**Computed maximum shift of a host atom and defect formation energy for a set of hydrogen interstitials**

Calculated values (SevenNet-0, SevenNet) of the maximum shift of a host atom and defect formation energy are tabulated for 11 hydrogen interstitials.

```
crystal,crystal structure,defect,max. shift of a host atom (Å),defect formation energy (eV)
ZrV2,cubic Laves,"H interstitial, cell of 25 atoms",0.107,-0.8
LaInO,P4/nmm,"H interstitial, cell of 25 atoms",0.177,0.0
TiNbCo4,F-43m,"H interstitial, cell of 25 atoms",0.156,0.1
HfGeSn2O8,Cmm2,"H interstitial, cell of 25 atoms",0.366,0.5
W,bcc,"H interstitial, cell of 33 atoms",0.111,0.6
TiSiC2,P6_3mc,"H interstitial, cell of 33 atoms",0.825,0.6
Si7Ge,R3m,"H interstitial, +1% biaxial strain in the (0001) plane, cell of 33 atoms",0.317,0.8
Ru,fcc,"H interstitial, cell of 28 atoms",0.026,1.0
Si3N4,I-43d,"H interstitial, cell of 29 atoms",0.096,1.0
BaSrNb2O6,P4/mmm,"H interstitial, cell of 31 atoms",0.626,1.0
YTaO4,P2/c,"H interstitial, cell of 25 atoms",0.222,1.5
```

The defect formation energy is of no clear help in judging the maximum shift of a host atom for these crystals. Defect formation energy: maximum for the H interstitial in YTaO4 (1.5 eV), minimum for the H interstitial in ZrV2 (-0.8 eV).